# Band gaps across crystals of space group C2/m that contain sulfur

Values for band gaps of 7 crystals of space group C2/m that contain sulfur come from HSE06 calculations run in VASP 6.6.1. Relaxation was done separately, with r2SCAN+rVV10. Only the mean atomic mass is not a calculated value. It follows from the formula.

| crystal | band gap (eV) | mean atomic mass (u) |
|---|---|---|
| CoBiS3 | 1.11 | 72.82 |
| CoPS3 | 0.00 | 37.22 |
| CoAsS3 | 0.00 | 46.01 |
| Bi4Sb2Te8S | 0.62 | 142.15 |
| CoSbS3 | 0.00 | 55.37 |
| NiPS3 | 2.83 | 37.17 |
| PdGeS3 | 2.23 | 55.05 |

Split the table: the 4 crystals that contain cobalt average 0.28 eV in band gap, the others 1.89 eV. I see no consistent link between the band gap and the mean atomic mass in these data.